Calculated Poisson's ratio, longitudinal speed of sound and Debye temperature of crystals that contain palladium

Using UPET and PET-OMat-S, we calculated the Poisson's ratio, longitudinal speed of sound and Debye temperature of 9 crystals that contain palladium, and the table that follows lists them for each crystal.

```
crystal                  Poisson's ratio  longitudinal speed of sound (km/s)  elastic Debye temperature (K)
In2Ni3Pd3Sb2 (Pmm2)                 0.39                                 4.1                         224.94
NiPdSiGe (Pmc2_1)                   0.33                                 5.3                         365.39
Co3Ni3Pd4 (Cm)                      0.35                                 5.0                         338.74
Ni5Pd3Si2Ge6 (Pm)                   0.34                                 4.9                         331.91
PdP2 (Pa-3)                         0.26                                 6.5                         483.01
Ni4Pd3Si (Pm)                       0.39                                 4.9                         296.59
Au7Pd (Fm-3m)                       0.45                                 3.0                         118.48
Mn2Fe2Co10NiPd (I4/mmm)             0.22                                 4.9                         434.03
LaPdPt4 (Cmmm)                      0.32                                 4.1                         263.67
```

- The longitudinal speed of sound ranges from 3.0 km/s for Au7Pd up to 6.5 km/s for PdP2.
- If you plot the Debye temperature against the longitudinal speed of sound, most points follow a rising trend, so a higher longitudinal speed of sound usually means a higher Debye temperature.
- Contrary to this tendency, Co3Ni3Pd4 has a higher longitudinal speed of sound than Mn2Fe2Co10NiPd (5.0 km/s against 4.9 km/s), while its Debye temperature is lower (338.74 K against 434.03 K).